Calculated band gap and formation energy of crystals that contain zinc

We report here the band gap and formation energy of 10 crystals that contain zinc. Each value comes from a PBE calculation run in Quantum ESPRESSO 7.5.

```
crystal             band gap (eV)  formation energy (eV/atom)
MgZnO2 (Amm2)               1.703                       -1.98
CaZnCd2O4 (Cm)              0.763                       -1.54
Zn3Sn2O5 (R3m)              0.000                       -1.15
Zn2SO4 (P2/c)               2.469                       -1.14
Zn3CdSe2S2 (Fmm2)           1.155                       -0.71
Zn6TeS5 (P3m1)              0.178                       -0.71
ZnNi2PdSb4 (P2/m)           0.000                       -0.22
NbVZn6 (P4/mmm)             0.000                       -0.10
Mg14ZnSn (Amm2)             0.000                       -0.02
Cs2Zn3N2O (P6/mmm)          0.000                        0.02
```

- The highest formation energy in the table belongs to Cs2Zn3N2O, at 0.02 eV/atom, and the lowest to MgZnO2, at -1.98 eV/atom.
- The formation energy and the band gap tend to move in opposite directions: a higher formation energy usually comes with a smaller band gap.
- Not every pair follows the rule. For Zn3CdSe2S2 the formation energy is -0.71 eV/atom and for Zn3Sn2O5 it is -1.15 eV/atom, yet the band gap of Zn3CdSe2S2 (1.155 eV) is larger than that of Zn3Sn2O5 (0.000 eV).
- The comparison of Zn2SO4 with CaZnCd2O4 also runs against the tendency. Although the formation energy of Zn2SO4 is higher (-1.14 eV/atom against -1.54 eV/atom), its band gap of 2.469 eV is larger than the 0.763 eV found for CaZnCd2O4.
- If the table is split into the 5 crystals that contain oxygen and the remainder, the mean formation energy is -1.16 eV/atom in the first group and -0.35 eV/atom in the second.
- A similar formation energy does not imply a similar band gap here. For Zn3Sn2O5 the formation energy is -1.15 eV/atom and the band gap 0.000 eV, for Zn2SO4 the formation energy is -1.14 eV/atom and the band gap 2.469 eV.

Calculations of this kind do not show whether all of these crystals can be made, and some of them exist only on paper.